The values of minimum direct gaps in this table are calculated, not measured. They come from rSCAN runs in GPAW for 11 crystals that contain caesium. PBEsol was used for the preceding structure relaxation. The mean atomic mass is given for reference. It follows from the formula alone.

| crystal | structure | minimum direct gap (eV) | mean atomic mass (u) |
|---|---|---|---|
| Cs2NaScBr6 | Fm-3m | 3.6 | 81.32 |
| Cs2Pb2Br3Cl3 | P-4m2 | 2.0 | 102.63 |
| Cs4HfGeCl12 | R-3m | 3.0 | 67.12 |
| Cs2NaScI6 | Fm-3m | 2.6 | 109.52 |
| Cs4HfTiCl12 | R-3m | 2.7 | 65.74 |
| CsRbSnI6 | F-43m | 0.2 | 122.05 |
| Cs4HfPbCl12 | R-3m | 2.0 | 74.60 |
| Cs2BaSnI6 | P4/m | 1.8 | 128.33 |
| Cs2Pb2Br3Cl3 | Pmmm | 1.9 | 102.63 |
| Cs4HfSnCl12 | R-3m | 3.5 | 69.68 |
| Cs2ScTlCl6 | Fm-3m | 3.6 | 72.79 |

- In the series Cs4HfGeCl12 3.0 eV, Cs4HfSnCl12 3.5 eV, Cs4HfPbCl12 2.0 eV, one element moves down its group of the periodic table. The minimum direct gap does not change in one direction throughout.
- In this table, the mean atomic mass tends to be lower where the minimum direct gap is larger.
- Cs2NaScBr6 and Cs4HfTiCl12 do not fit the tendency. The minimum direct gap is 3.6 eV for Cs2NaScBr6 and 2.7 eV for Cs4HfTiCl12. The mean atomic mass is 81.32 u for Cs2NaScBr6 and 65.74 u for Cs4HfTiCl12, so the mean atomic mass of Cs2NaScBr6 is higher.
- The mean minimum direct gap is 1.5 eV for the 3 crystals that contain iodine. It is 2.8 eV for the remaining ones.